The density, volume per atom and longitudinal speed of sound in this table belong to 11 crystals of space group Imm2 and result from calculations with PET-OMat-S+D3(BJ) in UPET 0.3.1.

```
crystal     density (g/cm³)  volume per atom (Å³)  longitudinal speed of sound (km/s)
Ba3SrS6                4.20                 27.37                               3.862
AlGa2Sb2As             5.01                 26.78                               4.439
Al2In5As6P             4.99                 26.35                               4.452
In5AsP4                4.91                 26.14                               4.537
Ga3SbAsP               5.07                 23.84                               4.684
Zn2BeSe2S              4.68                 19.50                               5.057
Ga5AsP4                4.39                 20.69                               5.687
Zr3Ge3N8               5.87                 12.19                               6.860
Ge3Sn3N8               6.95                 11.71                               7.031
Al5AsP4                2.67                 20.72                               7.349
In2B3PN4               5.59                 10.37                               7.466
```

As the longitudinal speed of sound rises, the volume per atom tends to fall. The tendency breaks for Al5AsP4 and Zn2BeSe2S. With 7.349 km/s against 5.057 km/s, the longitudinal speed of sound of Al5AsP4 is higher, yet its volume per atom (20.72 Å³) is larger than that of Zn2BeSe2S (19.50 Å³).